For 10 point defects in crystals that contain sulfur, the table gives the distance to the site's neighbours and change in volume per atom as calculated with PBE using SIESTA.

```
crystal     crystal structure                                             defect  mean distance to neighbours (Å)  change in volume (%)
ZnHg2SeS2                P3m1                                             25% Br                           2.9557                 5.171
MgZn4Se2S3                R3m                                           11.1% Cl                           2.6685                 2.864
ZnCd3Se2S2                 Pm  16.7% In, +1.2% biaxial strain in the (001) plane                           2.6841                 1.790
Zr3HfS8                    Pm                          Y-doped, cell of 24 atoms                           2.7486                 1.669
SrS                 rock salt                          I-doped, cell of 32 atoms                           3.2410                 1.380
CrCuS2                    R3m                         Zn-doped, cell of 28 atoms                           2.6104                 0.851
Mg2Zn3CdS6               P3m1                                            5.56% P                           2.3691                 0.236
Zn3P2S8                 P-4n2                         Al-doped, cell of 26 atoms                           2.3031                -0.010
PdPtS2                   Pmmm                                            8.33% P                           2.3066                -0.018
ZrHfGe2S8                P422                                            12.5% N                           1.9113                -5.218
```

I-doped SrS has the largest distance to the site's neighbours in the table (3.2410 Å). The smallest belongs to ZrHfGe2S8 with 12.5% N (1.9113 Å). Crystals with a larger change in volume per atom tend to have a larger distance to the site's neighbours, though not in every case. Compared with I-doped SrS, MgZn4Se2S3 with 11.1% Cl has the larger change in volume per atom (2.864 % against 1.380 %) and still the smaller distance to the site's neighbours (2.6685 Å against 3.2410 Å).